## Elastic constant C11, estimated Vickers hardness and Debye temperature for crystals that contain gallium

The table lists the elastic constant C11, estimated Vickers hardness and Debye temperature of 13 crystals that contain gallium, calculated with PET-OMAD-S in UPET 0.3.1.

```
crystal      structure  C11 (GPa)  estimated Vickers hardness (GPa)  elastic Debye temperature (K)
GaIn5Sb6          P3m1      67.23                               2.9                         190.24
Ga2In2Sb3P         R3m      74.04                               3.2                         212.27
Ga7Sb6As           R3m      91.18                               4.1                         242.07
Ga3In2SbAs4        R3m      95.62                               4.2                         251.20
GaIn3As2P2       P-4m2     107.81                               4.4                         270.80
Ga2In3As3P2        R3m     107.16                               4.6                         276.65
Ga3In2As4P         R3m     108.19                               4.7                         279.69
Ga2In3P5         I-4m2     123.61                               5.2                         320.22
AlGa2As3          P3m1     121.76                               5.6                         325.56
Ga2AsN           P-4m2     213.08                               9.3                         425.34
Ga3InB2P6         P3m1     148.47                               7.4                         437.18
AlGaIn2N4         P3m1     244.96                              10.3                         475.05
GaAlN2           I-42d     271.70                              16.1                         707.82
```

Range of the Debye temperature: from 190.24 K for GaIn5Sb6 to 707.82 K for GaAlN2. Where the estimated Vickers hardness is higher, the Debye temperature is usually higher too. Ga2AsN runs against this: its estimated Vickers hardness is higher than that of Ga3InB2P6 (9.3 GPa against 7.4 GPa), yet its Debye temperature is lower (425.34 K against 437.18 K). The mean Debye temperature is 536.07 K among the 3 crystals that contain nitrogen and 280.59 K among the others. Whether each crystal can actually be made is not settled by these calculations. Some are known only on paper.